Crystals that contain calcium: density and volume per atom

The table below lists the density and volume per atom of 8 crystals that contain calcium, as calculated with SevenNet-0+D3(BJ) in SevenNet 0.13.0. It should be kept in mind that the mean atomic mass follows from the formula alone and is not a computed result. These calculations say nothing about whether all of the crystals can be made. Some are purely hypothetical and exist only on paper.

```
crystal        structure  density (g/cm³)  volume per atom (Å³)  mean atomic mass (u)
Ca2ScTaO6         P4/mmm             5.16                 12.95                    40
BaCaTi2O6         P4/mmm             5.02                 12.20                    37
BaSrCa2Ti4O12     I4/mmm             4.77                 11.99                    34
Ca4SbPO             I4mm             3.36                 23.24                    47
Ca12SiGe3O4         Pmm2             3.21                 20.45                    40
Ca6SiGeO2           Imm2             3.04                 20.39                    37
KCaCO3F            P-6m2             2.59                 14.49                    23
Ca2Si               Pnma             2.28                 26.28                    36
```

A higher density is generally accompanied by a smaller volume per atom in this table. Consider, as a counterexample, Ca4SbPO and KCaCO3F. The density is 3.36 g/cm³ for Ca4SbPO and 2.59 g/cm³ for KCaCO3F, whereas the volume per atom is 23.24 Å³ and 14.49 Å³, so the volume per atom of Ca4SbPO is larger despite its higher density. Although the volume per atom of Ca4SbPO exceeds that of KCaCO3F, Ca4SbPO has the higher density. This follows from the mean atomic mass, which is 47 u for Ca4SbPO and only 23 u for KCaCO3F. Density being mean atomic mass over volume per atom, the heavier atoms more than offset the larger volume. Among these crystals, Ca2Si has the largest volume per atom and BaSrCa2Ti4O12 the smallest. If we separate the 3 crystals that contain silicon from the rest, we find a mean volume per atom of 22.37 Å³ for them and of 14.97 Å³ for the others.